### Films that contain zirconium and their calculated density of states near the Fermi level and mean nearest-neighbour distance

The table lists the density of states near the Fermi level and mean nearest-neighbour distance of 11 films that contain zirconium. All values were calculated with PBE in CP2K.

```json
[
  {"crystal": "ZrTi2(10-10)", "crystal structure": "P6/mmm", "film": "12.1 Å", "DOS within 0.2 eV of the Fermi level (states/eV per atom)": 1.50, "mean nearest-neighbour distance (Å)": 2.7634},
  {"crystal": "ZrSi(001)", "crystal structure": "Cmcm", "film": "13.2 Å", "DOS within 0.2 eV of the Fermi level (states/eV per atom)": 0.37, "mean nearest-neighbour distance (Å)": 2.5831},
  {"crystal": "ScZr2C3(001)", "crystal structure": "I4/mmm", "film": "20.8 Å", "DOS within 0.2 eV of the Fermi level (states/eV per atom)": 0.43, "mean nearest-neighbour distance (Å)": 2.3170},
  {"crystal": "ZrHfSi2(100)", "crystal structure": "P2_1/m", "film": "10.6 Å", "DOS within 0.2 eV of the Fermi level (states/eV per atom)": 0.50, "mean nearest-neighbour distance (Å)": 2.6225},
  {"crystal": "Zr2Cd3Ir3(111)", "crystal structure": "–", "film": "9 Å, Cd at the surface", "DOS within 0.2 eV of the Fermi level (states/eV per atom)": 0.54, "mean nearest-neighbour distance (Å)": 2.6930},
  {"crystal": "Zr3CN2(001)", "crystal structure": "I4/mmm", "film": "13.8 Å", "DOS within 0.2 eV of the Fermi level (states/eV per atom)": 0.27, "mean nearest-neighbour distance (Å)": 2.2692},
  {"crystal": "Zr2TiTaSi4(100)", "crystal structure": "–", "film": "7 Å, Ta at the surface", "DOS within 0.2 eV of the Fermi level (states/eV per atom)": 0.65, "mean nearest-neighbour distance (Å)": 2.5156},
  {"crystal": "ZrHfC2(110)", "crystal structure": "P4/mmm", "film": "9.3 Å", "DOS within 0.2 eV of the Fermi level (states/eV per atom)": 0.14, "mean nearest-neighbour distance (Å)": 2.2742},
  {"crystal": "Zr3Hf2Si10(001)", "crystal structure": "–", "film": "9 Å, Hf at the surface", "DOS within 0.2 eV of the Fermi level (states/eV per atom)": 0.37, "mean nearest-neighbour distance (Å)": 2.5406},
  {"crystal": "Zr10Zn3Cd2(100)", "crystal structure": "–", "film": "8 Å, Cd at the surface", "DOS within 0.2 eV of the Fermi level (states/eV per atom)": 1.13, "mean nearest-neighbour distance (Å)": 2.9619},
  {"crystal": "ZrTiV2S4(010)", "crystal structure": "–", "film": "12 Å, Zr at the surface", "DOS within 0.2 eV of the Fermi level (states/eV per atom)": 0.71, "mean nearest-neighbour distance (Å)": 2.3735}
]
```

Where the mean nearest-neighbour distance is larger, the density of states near the Fermi level is usually higher as well. A counterexample is found in ZrSi(001) and ZrTiV2S4(010). With 2.5831 Å against 2.3735 Å, ZrSi(001) has the larger mean nearest-neighbour distance. With 0.37 states/eV per atom against 0.71 states/eV per atom, its density of states near the Fermi level is still lower than that of ZrTiV2S4(010). At 2.9619 Å, the mean nearest-neighbour distance of Zr10Zn3Cd2(100) is the largest in the set. At 2.2692 Å, that of Zr3CN2(001) is the smallest.